# Table of formation energy and longitudinal speed of sound for crystals of space group Pmn2_1 that contain oxygen

For 7 crystals of space group Pmn2_1 that contain oxygen, the formation energy and longitudinal speed of sound were calculated with MACE-MPA-0+D3(BJ), using MACE, and are summarised in the table.

```
crystal  formation energy (eV/atom)  longitudinal speed of sound (km/s)
ScTiO3                        -3.33                                8.15
ZrGeO4                        -2.64                                7.60
HfSiO4                        -3.19                                7.39
HfGeO4                        -2.77                                6.57
HfSnO4                        -2.84                                6.37
ScInO3                        -2.61                                6.11
CdBi2O6                       -1.02                                4.45
```

Of the crystals listed, ScTiO3 has the highest longitudinal speed of sound, at 8.15 km/s, and CdBi2O6 the lowest, at 4.45 km/s. A higher formation energy mostly goes with a lower longitudinal speed of sound. The tendency does not hold for ZrGeO4 compared with HfSnO4. With formation energy values of -2.64 eV/atom and -2.84 eV/atom, their longitudinal speeds of sound are 7.60 km/s and 6.37 km/s, so the longitudinal speed of sound of ZrGeO4 is higher. The series HfSiO4 7.39 km/s, HfGeO4 6.57 km/s, HfSnO4 6.37 km/s, in which one element is exchanged down its group, shows the longitudinal speed of sound falling at each step.